The table lists the band gap and volume per atom of 14 crystals that contain oxygen. We calculate all values with LDA in VASP 6.6.1.

| crystal | band gap (eV) | volume per atom (Å³) |
|---|---|---|
| LaScO3 (C2/m) | 3.1 | 13.90 |
| PdRh2O4 (spinel) | 0.0 | 11.29 |
| MgZn3O4 (Cm) | 1.3 | 11.45 |
| Sc4GaCuO8 (F-43m) | 0.4 | 11.35 |
| Sr2TiSnO6 (P4mm) | 3.1 | 12.34 |
| Mg2Sc2AlGaO8 (Pm) | 3.8 | 10.70 |
| NbWO4 (Cmmm) | 0.0 | 11.14 |
| CaMgPt3O8 (R3m) | 1.4 | 12.07 |
| V2O5 (P2_1/m) | 1.3 | 10.81 |
| SrZrO3 (cubic perovskite) | 3.3 | 13.81 |
| ZrTi2Pb3O9 (Cm) | 2.0 | 12.71 |
| TaSnPb2O6 (P4/mmm) | 0.0 | 13.27 |
| Al2O3 (R-3) | 6.1 | 8.79 |
| Zn5CdS3O3 (P3m1) | 0.0 | 15.64 |

At 15.64 Å³, the volume per atom of Zn5CdS3O3 is the largest volume per atom in the table. The smallest volume per atom belongs to Al2O3, with 8.79 Å³. We find no clear connection between the volume per atom and the band gap of these crystals. With a volume per atom of 10.70 Å³ for Mg2Sc2AlGaO8 and 10.81 Å³ for V2O5, the two crystals are almost equal in this respect, yet the band gap is 3.8 eV for Mg2Sc2AlGaO8 and 1.3 eV for V2O5.